Minimum direct gap and mean nearest-neighbour distance of crystals of space group Amm2 that contain nitrogen

The following values of the minimum direct gap and mean nearest-neighbour distance refer to 13 crystals of space group Amm2 that contain nitrogen and were obtained from PBEsol calculations performed with VASP.

\begin{tabular}{lrr}
\hline
crystal & minimum direct gap (eV) & mean nearest-neighbour distance (Å) \\
\hline
B4PN3 & 0.2 & 1.63 \\
PbPN3 & 0.4 & 1.75 \\
SnH5CI3N2 & 0.5 & 1.70 \\
Ga2B2PN3 & 0.6 & 1.76 \\
Y5GaN6 & 0.8 & 2.20 \\
YSc2Al3N6 & 0.9 & 2.05 \\
GePN3 & 1.1 & 1.69 \\
Sc3Al2BN6 & 1.3 & 1.85 \\
YGa3N4 & 1.4 & 1.98 \\
SnPN3 & 1.5 & 1.72 \\
Al2GaInN4 & 1.6 & 1.93 \\
ScGaB2N4 & 1.9 & 1.72 \\
CuAgC4N6 & 2.4 & 1.31 \\
\hline
\end{tabular}

The minimum direct gap ranges from 0.2 eV for B4PN3 to 2.4 eV for CuAgC4N6. No consistent relation between the minimum direct gap and the mean nearest-neighbour distance can be seen in these data. The 5 crystals that contain phosphorus have a mean minimum direct gap of 0.8 eV, against 1.4 eV for the remaining entries.